The table lists the band gap and effective hole mass of 6 crystals of space group Ibam, calculated with LDA in GPAW 26.7.0. The structures were relaxed beforehand with PBEsol. The mean atomic mass needs no calculation beyond the formula.

```
crystal   mean atomic mass (u)  band gap (eV)  hole mass (mₑ)
Na2ZnSe2                 53.86          1.697            0.48
Na2CdSe2                 63.27          1.123            0.39
LiAg3S2                  65.78          1.395            0.47
NaAg3S2                  68.45          1.455            0.42
CuAg3S2                  75.21          0.724            0.98
InAg3S2                  83.76          0.505            0.18
```

- The band gap is largest for Na2ZnSe2 and smallest for InAg3S2, at 1.697 eV and 0.505 eV.
- In most cases, the crystals with the larger band gap have the lower mean atomic mass.
- Compare NaAg3S2 with Na2CdSe2: band gap 1.455 eV against 1.123 eV, mean atomic mass 68.45 u against 63.27 u. The band gap of NaAg3S2 is larger, and still its mean atomic mass is higher.